A comparison of change in volume per atom and distance to the site's neighbours across point defects in crystals that contain sulfur

This section turns to 16 point defects in crystals that contain sulfur, whose change in volume per atom and distance to the site's neighbours were computed with PBEsol as implemented in Quantum ESPRESSO 7.5 and are listed in the table that follows.

```
crystal     crystal structure                                                              defect  change in volume (%)  mean distance to neighbours (Å)
Zn3Cd3SeS5               P3m1                                          Br-doped, cell of 36 atoms                 2.049                           2.8016
ScTlS2               P6_3/mmc                                                              25% Sn                 1.912                           2.6760
SrPb3Se2S2               R-3m                                          Ba-doped, cell of 32 atoms                 1.121                           3.1549
Co2NiS4                spinel                                          Cu-doped, cell of 28 atoms                 1.067                           2.2046
Cd6SeS5                  P3m1                                                            6.67% As                 0.665                           2.5745
CdHgS2                   P3m1                                          As-doped, cell of 36 atoms                 0.514                           2.5551
Hf4S7O                     P1                                                            14.3% Cl                 0.052                           2.6381
BeCd3SeS3                 R3m                                          As-doped, cell of 32 atoms                -0.002                           2.2425
NbSF2                  P4/mmm                                                              25% Ta                -0.087                           1.9952
ZnHgTeS                  P3m1                                          Ga-doped, cell of 32 atoms                -0.660                           2.3549
YCuSO                    Pmm2  F-doped, +1.6% biaxial strain in the (001) plane, cell of 32 atoms                -0.738                           2.6570
Ni3Pb2S2                 R-3m                                                             12.5% P                -0.979                           2.1794
ZnS                    P6_3mc                                                             12.5% F                -2.280                           2.1936
MnS                      R-3m                                          Fe-doped, cell of 28 atoms                -2.656                           2.3525
In2SeS                 Pmn2_1                                                               25% N                -4.353                           2.1076
PdSeS              P2_12_12_1                                                               25% N                -8.441                           2.0256
```

Of all the crystals listed, Br-doped Zn3Cd3SeS5 shows the largest change in volume per atom (2.049 %), while the smallest change in volume per atom belongs to PdSeS with 25% N (-8.441 %). In most cases, a crystal whose change in volume per atom is larger than that of another also has the larger distance to the site's neighbours of the two, though some pairs depart from this pattern. An exception can be seen in Cu-doped Co2NiS4 compared with F-doped YCuSO, since Cu-doped Co2NiS4 has a larger change in volume per atom (1.067 % as opposed to -0.738 %) but a smaller distance to the site's neighbours (2.2046 Å as opposed to 2.6570 Å).